**Point defects in crystals that contain indium: calculated outward shift of the neighbours and maximum shift of a host atom**

Calculations with MACE-MPA-0+D3(BJ) in MACE were carried out for 12 point defects in crystals that contain indium, and the resulting outward shift of the neighbours and maximum shift of a host atom are collected below.

| crystal | crystal structure | defect | mean outward shift of neighbours (Å) | max. shift of a host atom (Å) |
|---|---|---|---|---|
| YGaIn2N4 | Cm | Ga vacancy, cell of 31 atoms | 0.34 | 0.893 |
| Li2AlInS4 | I-4 | In-on-Al antisite, cell of 32 atoms | 0.20 | 0.199 |
| GaInP2 | P3m1 | P vacancy (site 6 of 6), cell of 35 atoms | −0.48 | 0.543 |
| InSe | P6_3/mmc | In-on-Se antisite, cell of 32 atoms | −0.15 | 0.153 |
| Ga2In3As5 | R3m | Ga vacancy (site 1 of 2), cell of 39 atoms | −0.29 | 0.522 |
| GaIn3As3P | R3m | Ga vacancy, cell of 31 atoms | −0.15 | 0.558 |
| GaInS2 | R3m | In vacancy, cell of 27 atoms | 0.21 | 1.592 |
| Ga4InSb5 | R3m | Ga vacancy (site 4 of 4), cell of 29 atoms | −0.50 | 1.989 |
| GaIn3N4 | P3m1 | N vacancy (site 4 of 4), cell of 31 atoms | −0.13 | 0.146 |
| Sc3InN4 | Pmmm | N vacancy (site 2 of 3), cell of 31 atoms | 0.03 | 0.131 |
| GaInAs2 | Cm | As vacancy (site 2 of 6), cell of 23 atoms | −0.41 | 1.088 |
| ScAlInN3 | P-3m1 | In vacancy (site 2 of 2), cell of 47 atoms | 0.12 | 0.146 |

At the ends of the range of the maximum shift of a host atom stand the Ga vacancy in Ga4InSb5 (1.989 Å) and the N vacancy in Sc3InN4 (0.131 Å). A clear connection between the outward shift of the neighbours and the maximum shift of a host atom is not apparent in these data. A mean maximum shift of a host atom of 0.916 Å is obtained for the 8 crystals that contain gallium, compared with 0.157 Å for the rest.